# Calculated density and volume per atom for crystals of space group P4_2/mnm

We calculated the density and volume per atom of 9 crystals of space group P4_2/mnm with MACE-MPA-0+D3(BJ), using MACE, and list them in the table. Only the mean atomic mass is not a calculated result. It is obtained from the formula.

```
crystal	mean atomic mass (u)	density (g/cm³)	volume per atom (Å³)
Al2TeO6	31	5.24	9.76
ZrO2	41	5.19	13.14
SrLi4B2O6	18	2.78	10.72
BeO	13	2.94	7.06
SiO2	20	4.16	7.99
HfO2	70	9.27	12.57
TiO2	27	4.22	10.48
SnO2	50	6.77	12.33
ZnO	41	5.31	12.73
```

Of the crystals in the table, ZrO2 has the largest volume per atom, at 13.14 Å³, while BeO has the smallest, at 7.06 Å³. The volume per atom and the mean atomic mass largely go together: a larger volume per atom usually comes with a higher mean atomic mass. One exception is ZrO2, which has a larger volume per atom than HfO2 (13.14 Å³ against 12.57 Å³) but a lower mean atomic mass (41 u against 70 u). For HfO2 and ZnO, the volumes per atom nearly agree at 12.57 Å³ and 12.73 Å³, while the mean atomic masses, 70 u and 41 u, are clearly apart. The series TiO2 10.48 Å³, ZrO2 13.14 Å³, HfO2 12.57 Å³ changes only one element, each time for the next one down the group, but the volume per atom goes up at some steps and down at others.